The following table contains the Debye temperature and Young's modulus of 10 crystals that contain nitrogen. None of the values are measured. They were obtained from calculations with PET-OMAD-S in UPET.

```
crystal	structure	elastic Debye temperature (K)	Young's modulus (GPa)
B4PN3	Cm	1414.9	544.16
ZrTi2W3N6	P3m1	636.7	485.15
ScAl2BiN4	R-3m	614.0	295.25
TaNbN2	Amm2	611.7	484.04
Mg2SiSnN4	Pc	610.7	195.84
Ta2VCN2	Pm	541.4	385.50
LuYGaN3	P3m1	360.0	142.48
In6PN5	P31m	343.3	119.71
Sr3SbN	Pm-3m	326.9	102.23
BaSrBrN	P2/m	230.2	54.81
```

In this set, B4PN3 stands at the top in Debye temperature, with 1414.9 K, and BaSrBrN at the bottom, with 230.2 K. A higher Young's modulus usually goes together with a higher Debye temperature in this table. A case that does not fit is that of TaNbN2 and ScAl2BiN4. The Young's modulus is 484.04 GPa for TaNbN2 and 295.25 GPa for ScAl2BiN4, and the Debye temperature is 611.7 K and 614.0 K, so the crystal with the higher Young's modulus here has the lower Debye temperature.